## Maximum shift of a host atom, maximum atomic spin moment, maximum gap near the Fermi level and outward shift of the neighbours computed for rubidium vacancies

The table below gives the maximum shift of a host atom, maximum atomic spin moment, maximum gap near the Fermi level and outward shift of the neighbours of 8 rubidium vacancies. All values come from PBEsol calculations carried out in VASP.

```
crystal,crystal structure,defect,max. shift of a host atom (Å),max. spin moment of an atom (μB),max. gap near the Fermi level (eV),mean outward shift of neighbours (Å)
RbNiCl3,P6_3/mmc,"Rb vacancy, cell of 29 atoms",0.06,1.3,0.7,0.04
Rb2SnCl6,Fm-3m,"Rb vacancy, cell of 35 atoms",0.07,0.0,2.4,0.07
Rb2AgMoCl6,Fm-3m,"Rb vacancy, cell of 29 atoms",0.12,2.2,1.0,0.07
CsRbSnBr6,F-43m,"Rb vacancy, cell of 35 atoms",0.08,0.0,1.2,0.08
Rb2PbCl6,Fm-3m,"Rb vacancy, cell of 35 atoms",0.09,0.0,1.1,0.09
CsRbSnCl6,F-43m,"Rb vacancy, cell of 35 atoms",0.09,0.0,2.5,0.09
RbH,rock salt,"Rb vacancy, cell of 31 atoms",0.21,0.0,2.8,0.21
RbC2N3,Pbcm,"Rb vacancy, cell of 23 atoms",0.48,0.1,4.6,0.22
```

The outward shift of the neighbours and the maximum gap near the Fermi level largely move together: where the outward shift of the neighbours is larger, the maximum gap near the Fermi level is usually larger too. The Rb vacancy in Rb2PbCl6 and the Rb vacancy in Rb2SnCl6 depart from the trend. With an outward shift of the neighbours of 0.09 Å, the Rb vacancy in Rb2PbCl6 exceeds the Rb vacancy in Rb2SnCl6 (0.07 Å), yet the maximum gap near the Fermi level of the Rb vacancy in Rb2PbCl6, 1.1 eV, is smaller than that of the Rb vacancy in Rb2SnCl6, 2.4 eV. A mean maximum gap near the Fermi level of 1.5 eV characterizes the 5 crystals that contain chlorine, compared with 2.9 eV for the others. For the maximum gap near the Fermi level, the Rb vacancy in RbC2N3 marks the upper end of the table at 4.6 eV, and the Rb vacancy in RbNiCl3 marks the lower end at 0.7 eV.